Each row of the table is one of 11 crystals of two elements. The columns give the c-axis lattice thermal conductivity at 300 K and formation energy. All entries were obtained with PBEsol in GPAW.

| crystal | structure | c-axis lattice thermal conductivity at 300 K (W/(m K)) | formation energy (eV/atom) |
|---|---|---|---|
| InP | wurtzite | 54.9 | -0.2191 |
| ZnTe | zinc blende | 25.1 | -0.4027 |
| MgS | wurtzite | 31.1 | -1.4322 |
| ZnS | P6_3mc | 33.9 | -0.8284 |
| Si7Ge5 | P3m1 | 26.7 | 0.0311 |
| SnO2 | rutile | 51.1 | -1.7657 |
| Si3Ge | P-4m2 | 57.6 | 0.0136 |
| CdAs2 | I4_122 | 4.5 | -0.0400 |
| Al2O3 | R-3c | 36.7 | -3.0653 |
| CdSe | wurtzite | 7.9 | -0.5645 |
| GeSe2 | I-42d | 2.5 | -0.2286 |

Sorted by c-axis lattice thermal conductivity at 300 K, the table starts with GeSe2 at 2.5 W/(m K). It ends with Si3Ge at 57.6 W/(m K). The c-axis lattice thermal conductivities at 300 K and the formation energies of these crystals appear unrelated.